**Crystals that contain tantalum: transverse speed of sound, density of states near the Fermi level and density**

The table lists 8 crystals that contain tantalum with their transverse speed of sound, density of states near the Fermi level and density. Every value comes from my PBEsol calculations in VASP.

```
crystal   structure  transverse speed of sound (km/s)  DOS within 0.2 eV of the Fermi level (states/eV per atom)  density (g/cm³)
TaS4         P4/mcc                               3.2                                                       0.22             5.64
TaNi2Si2     I4/mmm                               3.0                                                       0.49             9.35
TaNb2CN2       Amm2                               4.5                                                       0.44            10.39
TaMo3          Cmmm                               3.1                                                       0.47            12.27
Ta2Mo3       I4/mmm                               2.8                                                       0.53            13.37
Hf3TaC4       Pm-3m                               4.0                                                       0.18            13.41
Ta3WC4        Pm-3m                               4.0                                                       0.35            14.91
TaRhWMo       F-43m                               2.3                                                       1.21            15.05
```

The spread in transverse speed of sound is set by TaNb2CN2, at 4.5 km/s, and TaRhWMo, at 2.3 km/s. Where the density of states near the Fermi level is higher, the transverse speed of sound is mostly lower. One case that goes against this is TaNb2CN2 and TaS4: TaNb2CN2 has the higher density of states near the Fermi level of the two (0.44 states/eV per atom against 0.22 states/eV per atom), yet its transverse speed of sound of 4.5 km/s is higher than the 3.2 km/s of TaS4. If I take only the 3 crystals that contain carbon, the transverse speed of sound averages 4.2 km/s. The others average 2.9 km/s.